# Computed mean nearest-neighbour distance and density of states near the Fermi level across films that contain molybdenum

In the following table, 8 films that contain molybdenum are compared by their mean nearest-neighbour distance and density of states near the Fermi level, each value calculated with PBEsol in VASP.

\begin{tabular}{lrrrr}
\hline
crystal & crystal structure & film & mean nearest-neighbour distance (Å) & DOS within 0.2 eV of the Fermi level (states/eV per atom) \\
\hline
MoSiO4(100) & – & 10 Å, O at the surface & 1.8192 & 0.2 \\
WMoN2(100) & Imm2 & 5.7 Å & 2.0768 & 0.4 \\
ZrMo2N3(010) & Cmc2\_1 & 22.5 Å & 2.1494 & 0.4 \\
AlMoSi(0001) & P3\_212 & 8.8 Å & 2.5444 & 0.7 \\
TaMoSi2Ge2(100) & – & 8 Å, Ge at the surface & 2.5808 & 0.6 \\
TaWMo(100) & Fmm2 & 6.4 Å & 2.5882 & 1.3 \\
ReWMo(010) & – & 9 Å, Re at the surface & 2.6321 & 0.9 \\
WMo(100) & Cmmm & 7.9 Å & 2.6409 & 1.3 \\
\hline
\end{tabular}

The mean nearest-neighbour distance spans from 1.8192 Å for MoSiO4(100) up to 2.6409 Å for WMo(100). Where the mean nearest-neighbour distance is larger, the density of states near the Fermi level is mostly higher too.

Compared with AlMoSi(0001), TaMoSi2Ge2(100) has the larger mean nearest-neighbour distance (2.5808 Å against 2.5444 Å). Even so, its density of states near the Fermi level is lower: 0.6 states/eV per atom against 0.7 states/eV per atom. For TaMoSi2Ge2(100), the mean nearest-neighbour distance is 2.5808 Å and the density of states near the Fermi level is 0.6 states/eV per atom. For TaWMo(100), the mean nearest-neighbour distance is nearly the same at 2.5882 Å, while the density of states near the Fermi level is clearly different at 1.3 states/eV per atom.